**Computed elastic constant C12, minimum direct gap, density and volume per atom across crystals that contain barium**

In the following table, 13 crystals that contain barium are compared by their elastic constant C12, minimum direct gap, density and volume per atom, each value calculated with PBEsol in VASP 6.6.1.

| crystal | C12 (GPa) | minimum direct gap (eV) | density (g/cm³) | volume per atom (Å³) |
|---|---|---|---|---|
| BaSrF4 (P4/mmm) | 46.48 | 6.619 | 4.7 | 17.788 |
| BaSrHfTiO6 (F-43m) | 96.82 | 2.435 | 6.9 | 13.106 |
| BaHI (P4/nmm) | 22.59 | 2.416 | 5.4 | 27.373 |
| Ba3In2Cl2O5 (I4/mmm) | 84.53 | 2.267 | 5.9 | 18.726 |
| BaO (P4_2/mnm) | 43.52 | 1.845 | 4.8 | 26.330 |
| Ba3GeO4 (Pm-3m) | 48.37 | 1.538 | 5.9 | 19.426 |
| Ba2SbI (P3m1) | 13.14 | 1.423 | 4.3 | 50.644 |
| BaSnTe2 (R-3m) | 17.16 | 1.198 | 5.8 | 36.807 |
| Ba2NiPtO6 (P3m1) | 50.31 | 1.046 | 7.4 | 14.091 |
| Ba2AsCl (R-3m) | 18.90 | 0.981 | 4.6 | 35.087 |
| Ba2AuP (Heusler) | 23.91 | 0.787 | 7.2 | 28.900 |
| Ba4Bi2O (I4/mmm) | 19.44 | 0.448 | 6.4 | 36.669 |
| Ba2Ca2BiSbS (I4mm) | 13.73 | 0.439 | 4.9 | 34.661 |

A tendency can be seen for the elastic constant C12 to be lower in crystals whose volume per atom is larger. An exception to the tendency is found in Ba4Bi2O and Ba2Ca2BiSbS, where the volume per atom is larger for Ba4Bi2O (36.669 Å³ versus 34.661 Å³) while the elastic constant C12 of Ba4Bi2O is higher (19.44 GPa versus 13.73 GPa).